The density, volume per atom and formation energy of 7 crystals of space group Amm2 that contain phosphorus were computed at the PBEsol level with VASP 6.6.1. The table below gives the results. Mean atomic masses were taken from the chemical formulas, not from the calculations. Some of the crystals here exist only on paper, and the calculations did not indicate which of them can be made.

```
crystal,density (g/cm³),mean atomic mass (u),volume per atom (Å³),formation energy (eV/atom)
Ga4AsP3,4.48,56,20.7,-0.3753
Li5PS4Cl2,2.03,22,18.0,-1.2569
TaNb2P3,8.18,77,15.5,-1.0668
Ta2NbP3,9.77,91,15.5,-1.0405
TaNbWP3,10.11,92,15.1,-0.8798
Ni2AsP,7.12,56,13.0,-0.4043
W3Mo3B2P2,12.12,92,12.6,-0.2992
```

Where the volume per atom was larger, the density was usually lower. Ta2NbP3 (volume per atom 15.5 Å³, density 9.77 g/cm³) and Ni2AsP (volume per atom 13.0 Å³, density 7.12 g/cm³) did not fit: the crystal with the larger volume per atom had the higher density. Although its volume per atom was larger, Ta2NbP3 had the higher density of the two. This followed from its higher mean atomic mass (91 u for Ta2NbP3, 56 u for Ni2AsP), since density is mean atomic mass over volume per atom.